**Crystals that contain cadmium and their computed volume per atom and effective electron mass**

The table below covers 6 crystals that contain cadmium. For each one it gives the volume per atom and effective electron mass as I computed them with PBE in GPAW 26.7.0.

| crystal | structure | volume per atom (Å³) | electron mass (mₑ) |
|---|---|---|---|
| MgZn5Cd2S8 | P3m1 | 21.89 | 0.17 |
| Na4Li2CdCl8 | I4/mmm | 22.85 | 0.51 |
| CdCuF3 | P2/m | 17.39 | 0.83 |
| ZnCdSn4O6 | Cm | 17.90 | 0.79 |
| ZnCd3Te2S2 | Cmm2 | 28.97 | 0.08 |
| LaYCdO4 | I4mm | 15.38 | 0.68 |

I get the largest effective electron mass for CdCuF3, 0.83 mₑ, and the smallest effective electron mass for ZnCd3Te2S2, 0.08 mₑ. Crystals with a larger volume per atom mostly have a smaller effective electron mass, though not in every case. I'd point to Na4Li2CdCl8 and MgZn5Cd2S8 as one exception. The volume per atom is 22.85 Å³ for Na4Li2CdCl8 and 21.89 Å³ for MgZn5Cd2S8, while the effective electron mass is 0.51 mₑ for Na4Li2CdCl8 and 0.17 mₑ for MgZn5Cd2S8, so the effective electron mass of Na4Li2CdCl8 is larger despite its larger volume per atom. Averaged over the 3 crystals that contain zinc, the effective electron mass is 0.35 mₑ. For the rest it is 0.67 mₑ.